### Calculated elastic constant C12, Debye temperature and mean nearest-neighbour distance of crystals of space group Pm-3m

To get a feel for how such data can be read, we start from a table of 10 crystals of space group Pm-3m. Their elastic constant C12, Debye temperature and mean nearest-neighbour distance were calculated with PET-OMat-S in UPET 0.3.1.

```
crystal   C12 (GPa)  elastic Debye temperature (K)  mean nearest-neighbour distance (Å)
Sn3PbSe4         12                         202.73                               3.0513
La3MnBr3         17                         204.56                               3.0337
Sb               −9                         216.75                               3.0945
La3InC           29                         254.78                               2.8378
Ca3GeAs           9                         281.18                               2.9818
Mn3InC           68                         390.90                               2.1213
NiRu3Si8        137                         415.36                               2.3979
Mg3PCl3          29                         462.72                               2.6203
Ta3NbC4         145                         548.60                               2.2423
LaB6             28                         770.03                               1.8585
```

The elastic constant C12 and the mean nearest-neighbour distance generally move in opposite directions here: where the elastic constant C12 is higher, the mean nearest-neighbour distance is usually smaller. The comparison of NiRu3Si8 with LaB6 goes against the trend. Although NiRu3Si8 has the higher elastic constant C12 of the two, 137 GPa rather than 28 GPa, its mean nearest-neighbour distance is larger: 2.3979 Å against 1.8585 Å.